Below are the maximum atomic spin moment, density of states near the Fermi level and work function of 7 films with (0001) faces. All values come from PW91 calculations run in SIESTA. Relaxation of the structures had been done with PBEsol before this step.

```
crystal,crystal structure,film,max. spin moment of an atom (μB),DOS within 0.2 eV of the Fermi level (states/eV per atom),work function (eV)
FeCoPt(0001),–,"12 Å, Pt at the surface",2.706,0.716,5.14
FeCoPd(0001),–,"12 Å, Pd at the surface",2.693,0.798,4.85
Mn3Sn(0001),P6_3/mmc,8.5 Å,2.975,0.986,4.22
GaFe3(0001),P6_3/mmc,4.1 Å,2.530,1.087,4.65
FeCo2(0001),–,"12 Å, Co at the surface",2.479,1.192,4.87
FeCoIr(0001),–,"12 Å, Ir at the surface",2.329,1.212,5.25
CoIr2(0001),CdI2 type,19.1 Å,1.603,1.260,5.26
```

Looking across the table, density of states near the Fermi level tends to fall as maximum atomic spin moment rises, although the trend is not strict. The trend does not hold for Mn3Sn(0001) and FeCoPt(0001). Although Mn3Sn(0001) has the larger maximum atomic spin moment (2.975 μB against 2.706 μB), its density of states near the Fermi level is higher: 0.986 states/eV per atom against 0.716 states/eV per atom. At 1.260 states/eV per atom, the density of states near the Fermi level of CoIr2(0001) is the highest in the set, while FeCoPt(0001) comes lowest with 0.716 states/eV per atom.